The rows hold 15 crystals that contain lithium. Their maximum zone-centre phonon frequency without LO shift, band gap and volume per atom are calculated values, obtained with PBEsol in the unnamed code. Mean atomic mass comes from the formula alone, not from the calculations.

| crystal | structure | max. phonon at Γ, no LO shift (cm⁻¹) | band gap (eV) | mean atomic mass (u) | volume per atom (Å³) |
|---|---|---|---|---|---|
| LiAu5 | F-43m | 244.7 | 0.00 | 165.30 | 18.422 |
| Li2SiPb | P6_3/mmc | 352.2 | 0.00 | 62.29 | 21.719 |
| LiBiO3 | P2_1/c | 674.6 | 0.63 | 52.78 | 13.619 |
| Cs2LiLaF6 | Fm-3m | 440.3 | 6.78 | 52.57 | 17.825 |
| LiGa2 | fluorite | 423.9 | 0.00 | 48.80 | 16.797 |
| KLiSe | P4/nmm | 371.2 | 2.59 | 41.67 | 23.753 |
| KLiMnCl6 | P312 | 366.0 | 1.68 | 34.85 | 25.611 |
| KLiNb2O6 | R3m | 913.0 | 2.48 | 32.78 | 12.612 |
| Li2BrCl | P3m1 | 368.7 | 5.03 | 32.31 | 22.273 |
| Li2PdO2 | Immm | 608.1 | 1.22 | 30.46 | 10.225 |
| LiNbO3 | P2_1/c | 898.1 | 3.39 | 29.57 | 11.954 |
| Li2ZnSiS4 | Pmn2_1 | 536.2 | 2.83 | 29.45 | 18.982 |
| LiCr3O8 | Pnnm | 1049.8 | 0.41 | 24.24 | 11.545 |
| NaLiS2 | P6_3/mmc | 413.9 | 1.21 | 23.51 | 18.715 |
| Li3VO4 | Pmn2_1 | 839.3 | 4.05 | 16.97 | 10.479 |

KLiMnCl6 has the largest volume per atom in the table, 25.611 Å³. Li2PdO2 has the smallest volume per atom, 10.225 Å³. Where the maximum zone-centre phonon frequency without LO shift is higher, the volume per atom is mostly smaller. KLiSe breaks the tendency. With 371.2 cm⁻¹, its maximum zone-centre phonon frequency without LO shift is higher than the 244.7 cm⁻¹ of LiAu5. Its volume per atom of 23.753 Å³ is larger than the 18.422 Å³ of LiAu5. Compare also KLiNb2O6 and Li2PdO2. KLiNb2O6 has the higher maximum zone-centre phonon frequency without LO shift: 913.0 cm⁻¹, while Li2PdO2 has 608.1 cm⁻¹. Its volume per atom is nevertheless larger: 12.612 Å³, while Li2PdO2 has 10.225 Å³. Band gaps from PBEsol are usually smaller than measured ones.